# Calculated density, formation energy and volume per atom of crystals of space group Cm that contain phosphorus

This table contains the density, formation energy and volume per atom of 19 crystals of space group Cm that contain phosphorus. All values were obtained from calculations with PBE in CP2K. As PBE typically yields slightly larger volumes than are measured, the calculated densities are usually slightly lower than measured ones.

| crystal | density (g/cm³) | formation energy (eV/atom) | volume per atom (Å³) |
|---|---|---|---|
| Al5GaAsP5 | 2.81 | -0.61 | 21.370 |
| Al8As7P | 3.44 | -0.52 | 23.251 |
| AlGa3AsP3 | 3.87 | -0.48 | 21.682 |
| Al3In3As2P4 | 3.95 | -0.41 | 24.516 |
| AlGa3In2P6 | 3.97 | -0.39 | 22.727 |
| Al3In3SbAs2P3 | 4.19 | -0.34 | 26.089 |
| Ga3In3AsP5 | 4.47 | -0.32 | 24.276 |
| Al3Sb3As4P2 | 4.47 | -0.16 | 25.003 |
| AlGa5P3N3 | 4.48 | -0.40 | 15.764 |
| Ga2In2AsP3 | 4.56 | -0.31 | 24.426 |
| Al3In3Sb3As2P | 4.61 | -0.22 | 29.170 |
| Ga2In4As3P3 | 4.84 | -0.27 | 26.205 |
| Ga2In4As5P | 5.09 | -0.27 | 27.285 |
| In4SbAs2P | 5.15 | -0.20 | 30.716 |
| Ga3In3Sb5P | 5.22 | -0.16 | 31.647 |
| TaNb3As4P4 | 7.04 | -0.61 | 17.363 |
| CrWP4 | 7.13 | -0.39 | 13.961 |
| TaNb3AsP3 | 7.93 | -0.92 | 16.416 |
| TaWMoAsP2 | 10.58 | -0.50 | 15.627 |

Averaged over the 3 crystals that contain tantalum, the formation energy is -0.68 eV/atom. For the others, the mean is -0.34 eV/atom. Crystals with a larger volume per atom tend to have a higher formation energy as well, although the relation is not strict. The tendency does not hold for Al8As7P and CrWP4. The volume per atom is 23.251 Å³ for Al8As7P and 13.961 Å³ for CrWP4, but the formation energy of Al8As7P, -0.52 eV/atom, is lower than the -0.39 eV/atom of CrWP4.